**Table of density and mean nearest-neighbour distance for crystals of four elements**

The table below lists the density and mean nearest-neighbour distance of 12 crystals of four elements, as calculated with optB86b-vdW in VASP. No calculation is involved in the mean atomic mass, which is determined by the formula.

```
crystal,structure,density (g/cm³),mean atomic mass (u),mean nearest-neighbour distance (Å)
Zr2TiSnS8,C2/m,3.8,50.46,2.503
Li2AlRhO4,P-3m1,4.0,25.97,1.828
LiAuH2S2,Pm,4.7,45.01,1.718
TiCdSO2,P4/mmm,5.1,44.87,2.186
Y2MgCdNi,Cmmm,5.4,74.64,2.830
LiAgB2Te4,I-4,5.7,80.85,2.412
ZrTi2TaSi4,Pmmm,6.3,60.03,2.622
SiGePb2O8,Cmm2,7.8,53.59,1.906
ScTiBi2O6,R3,7.8,60.68,2.090
W2TeSe2S,P3m1,9.0,114.21,2.538
Ru8Ge2BP,I4mm,10.0,82.97,2.293
Ta2NbCN2,P3m1,12.4,82.47,2.223
```

When the crystals are compared in pairs, the one with the higher mean atomic mass usually also has the higher density. A counterexample is Y2MgCdNi, whose mean atomic mass (74.64 u) is higher than that of SiGePb2O8 (53.59 u) but whose density (5.4 g/cm³) is lower than the value for SiGePb2O8 (7.8 g/cm³).

Y2MgCdNi is less dense than SiGePb2O8 despite its heavier atoms. This follows from the larger volume per atom of Y2MgCdNi, 22.878 Å³ against 11.459 Å³. Zr2TiSnS8 and TiCdSO2 likewise depart from the tendency. The mean atomic mass of Zr2TiSnS8 is higher (50.46 u versus 44.87 u), but its density of 3.8 g/cm³ is lower than the 5.1 g/cm³ obtained for TiCdSO2. Heavier atoms are found in Zr2TiSnS8 than in TiCdSO2, yet Zr2TiSnS8 has the lower density. The cause is the volume per atom, which is 22.283 Å³ for Zr2TiSnS8 and 14.706 Å³ for TiCdSO2.